## Crystals of the CsCl type that contain vanadium: mean nearest-neighbour distance, heat capacity at 300 K, Grüneisen parameter and linear thermal expansion coefficient at 300 K

Below you'll find 6 crystals of the CsCl type that contain vanadium with their mean nearest-neighbour distance, heat capacity at 300 K, Grüneisen parameter and linear thermal expansion coefficient at 300 K. These are calculated values. The method was PBEsol, run in VASP 6.6.1.

```
crystal  mean nearest-neighbour distance (Å)  isobaric heat capacity at 300 K (J/(K·mol of atoms))  Grüneisen parameter at 300 K  linear thermal expansion at 300 K (×10⁻⁶/K)
VMn                                     2.46                                                 22.38                         1.595                                            6
VCr                                     2.49                                                 22.91                         1.569                                            7
VMo                                     2.63                                                 23.38                         1.636                                            6
VW                                      2.64                                                 23.55                         1.683                                            6
NbV                                     2.71                                                 25.01                         1.647                                            8
TaV                                     2.71                                                 25.08                         1.647                                            7
```

Crystals with a larger Grüneisen parameter mostly have a larger mean nearest-neighbour distance as well. It is a tendency, not a strict rule. VW and NbV go against this. VW has the larger Grüneisen parameter, 1.683 against 1.647. Yet its mean nearest-neighbour distance is smaller, 2.64 Å against 2.71 Å.

The Grüneisen parameter ranges from 1.569 for VCr to 1.683 for VW. The series VCr 1.569, VMo 1.636, VW 1.683 changes only one element, down the periodic table. The Grüneisen parameter rises throughout.